# Crystals that contain oxygen compared by band gap, formation energy and mean nearest-neighbour distance

The table lists band gap, formation energy and mean nearest-neighbour distance for 9 crystals that contain oxygen, calculated at the PBEsol level with SIESTA 5.4.2.

```
crystal             band gap (eV)  formation energy (eV/atom)  mean nearest-neighbour distance (Å)
TlO (I4/mmm)                  0.0                     -0.6768                               2.3119
ZnCdSn4O6 (Cm)                1.0                     -1.2145                               2.1500
Ga2CuAgO4 (P-6m2)             0.4                     -1.3582                               1.9554
MgCd3O4 (P-43m)               0.4                     -1.4771                               2.0694
AlGaCu2O4 (Imm2)              1.4                     -1.8050                               1.8787
BaSrO4 (Amm2)                 2.4                     -2.0468                               1.8391
LuTiSeO6 (P312)               0.0                     -2.3163                               1.9888
La4BiSbO4 (P4/mmm)            0.0                     -2.8438                               2.6112
BaBe3O4 (P-62c)               4.4                     -2.8818                               1.7295
```

Among these crystals, La4BiSbO4 shows the largest mean nearest-neighbour distance and BaBe3O4 the smallest, with 2.6112 Å and 1.7295 Å. A larger band gap tends to go with a smaller mean nearest-neighbour distance. An exception is ZnCdSn4O6: its band gap is larger than that of LuTiSeO6 (1.0 eV against 0.0 eV), yet its mean nearest-neighbour distance is larger (2.1500 Å against 1.9888 Å). With PBEsol, calculated band gaps usually come out smaller than measured.